Computed distance to the site's neighbours and change in volume per atom for point defects in crystals that contain copper

Below, 6 point defects in crystals that contain copper are listed together with their distance to the site's neighbours and change in volume per atom. All values were computed in UPET with PET-OMAD-S.

```
crystal    crystal structure                                              defect  mean distance to neighbours (Å)  change in volume (%)
ZrCu4Ag                F-43m                           W-doped, cell of 24 atoms                           2.8308                −1.836
Cu3Ag3Sn2               Pmm2  16.7% Cd, −0.75% biaxial strain in the (100) plane                           2.8820                 1.168
InCu7O4                 C2/m                          Mg-doped, cell of 24 atoms                           1.9227                 0.418
CuIrMo6               P4/mmm                                             8.33% W                           2.7695                 0.109
LuCu5                  F-43m                          Zn-doped, cell of 24 atoms                           2.4437                 0.596
Cu2Pt                   Immm                                              20% Ni                           2.5591                −2.355
```

The change in volume per atom shows no systematic dependence on the distance to the site's neighbours for these crystals. The largest distance to the site's neighbours in the table belongs to Cu3Ag3Sn2 with 16.7% Cd (2.8820 Å), the smallest distance to the site's neighbours to Mg-doped InCu7O4 (1.9227 Å).